Transverse speed of sound and elastic constant C13 of crystals that contain zinc from calculation

The table below lists the transverse speed of sound and elastic constant C13 of 14 crystals that contain zinc, calculated at the PBEsol level with VASP.

\begin{tabular}{lrrr}
\hline
crystal & structure & transverse speed of sound (km/s) & C13 (GPa) \\
\hline
HgZnTe2 & P6\_3mc & 1.57 & 29 \\
ZnCd2Te2S & I-4m2 & 1.80 & 43 \\
ZnBeHgTe3 & P3m1 & 1.83 & 32 \\
Zn3HgSe4 & P3m1 & 1.92 & 39 \\
K4ZnAsP & R3m & 1.93 & 8 \\
MgZn3Te2Se2 & P3m1 & 2.00 & 31 \\
Zn2CdSe3 & I-4m2 & 2.04 & 51 \\
MgZn2Se3 & P3m1 & 2.19 & 37 \\
Zn3CdTeS3 & P3m1 & 2.28 & 40 \\
MgZn2CdS4 & I-42m & 2.50 & 59 \\
ZnBeTeS & R3m & 2.61 & 37 \\
Ca2ZnO3 & P-3m1 & 3.29 & 81 \\
ZrZn2Al & P4/mmm & 3.43 & 71 \\
ZnGeP2 & I-42d & 3.49 & 60 \\
\hline
\end{tabular}

In general, a higher transverse speed of sound goes along with a higher elastic constant C13 in this set. This trend does not hold for every pair, however. Of MgZn3Te2Se2 and ZnCd2Te2S, MgZn3Te2Se2 has the higher transverse speed of sound (2.00 km/s against 1.80 km/s), yet its elastic constant C13 (31 GPa) is lower than that of ZnCd2Te2S (43 GPa). Another case of this kind is ZnBeTeS, whose transverse speed of sound of 2.61 km/s exceeds the 2.04 km/s of Zn2CdSe3, yet whose elastic constant C13 of 37 GPa is lower than the corresponding 51 GPa. A similar transverse speed of sound, 1.92 km/s for Zn3HgSe4 and 1.93 km/s for K4ZnAsP, does not imply a similar elastic constant C13: the values are 39 GPa and 8 GPa.